The rows hold 19 crystals that contain copper. Their mean nearest-neighbour distance and density are calculated values, obtained with PET-OMat-S in UPET 0.3.1. Mean atomic mass comes from the formula alone, not from the calculations.

```
crystal          structure  mean nearest-neighbour distance (Å)  density (g/cm³)  mean atomic mass (u)
In8CoCuPd2          I4/mmm                               2.7164            8.034                104.49
PrAl3Cu               I4mm                               2.5804            4.907                 57.08
CoCu3                 Cmmm                               2.4864            8.971                 62.39
CoNiCu2               P4mm                               2.4725            8.993                 61.18
Al3In3Co2Cu2            Pm                               2.5099            6.755                 67.04
CaCu2Ge2            I4/mmm                               2.6033            5.878                 62.49
GaCuS2              P4/mmm                               2.4937            5.125                 49.35
CdCu2               I4/mmm                               2.5923            8.965                 79.83
Cu3PtSn4              P2/m                               2.6529            9.012                107.57
ZrCu2Si2            I4/mmm                               2.4354            6.299                 54.90
CeCuBi        half-Heusler                               2.9345            8.806                137.55
CuCl              wurtzite                               2.3179            4.170                 49.50
Co5Cu                P-62m                               2.4883            9.047                 59.70
Al5CuAg4             P-6m2                               2.7346            6.465                 62.99
CuRh                  Pmma                               2.5683           10.506                 83.23
Ta2CoCu             P4/mmm                               2.6891           13.740                121.09
CdCu3O4                 Pm                               1.9733            6.088                 45.88
YCuAs2              P4/nmm                               2.6833            6.644                 75.57
LiIn2CuSe4             I-4                               2.5099            4.904                 77.00
```

At the top for mean nearest-neighbour distance stands CeCuBi, with 2.9345 Å. At the bottom stands CdCu3O4, with 1.9733 Å. Sort the rows by mean atomic mass, and the mean nearest-neighbour distance mostly rises along with it. CuRh and Al5CuAg4 go against this. CuRh has the higher mean atomic mass (83.23 u against 62.99 u) but the smaller mean nearest-neighbour distance (2.5683 Å against 2.7346 Å).